Minimum optical phonon frequency, maximum zone-centre phonon frequency without LO shift and density of crystals of two elements

This entry collects calculated values of the minimum optical phonon frequency, maximum zone-centre phonon frequency without LO shift and density for 10 crystals of two elements. All calculations were carried out in GPAW 26.7.0 at the PBEsol level.

```
crystal   structure  min. optical phonon at Γ (cm⁻¹)  max. phonon at Γ, no LO shift (cm⁻¹)  density (g/cm³)
CaBi3    Cu3Au type                            61.85                                140.63              9.3
HgCl       I4_1/amd                          -223.16                                191.13              7.9
AlSn3        P4/mmm                            48.84                                186.11              6.7
Al2Rh        P4/mmm                           182.26                                367.82              5.2
Ba3Si2     P4_32_12                            33.26                                342.35              4.8
TiB2         P6/mmm                           525.67                                902.64              4.6
SnS2          Fd-3m                            57.75                                316.31              4.4
BaS       NiAs type                            49.48                                233.48              4.4
SiGe            R3m                            82.26                                461.71              3.9
Si2Ge         P-3m1                            69.74                                488.86              3.4
```

At the upper end of the density values stands CaBi3, with 9.3 g/cm³. At the lower end stands Si2Ge, with 3.4 g/cm³. Taken as a whole, the data suggest that a higher density is usually accompanied by a lower maximum zone-centre phonon frequency without LO shift. An exception is Al2Rh compared with BaS: its density is higher, 5.2 g/cm³ against 4.4 g/cm³, yet its maximum zone-centre phonon frequency without LO shift, 367.82 cm⁻¹, is higher than the 233.48 cm⁻¹ of BaS. The same departure is seen for TiB2 relative to SiGe: with 4.6 g/cm³ against 3.9 g/cm³, TiB2 has the higher density, and yet its maximum zone-centre phonon frequency without LO shift (902.64 cm⁻¹) is higher than that of SiGe (461.71 cm⁻¹). A mean density of 4.0 g/cm³ is found for the 3 entries that contain silicon, compared with 6.1 g/cm³ for the rest of the table.

In the table below, a negative frequency denotes an imaginary mode. Its presence indicates that the structure is not stable in this form.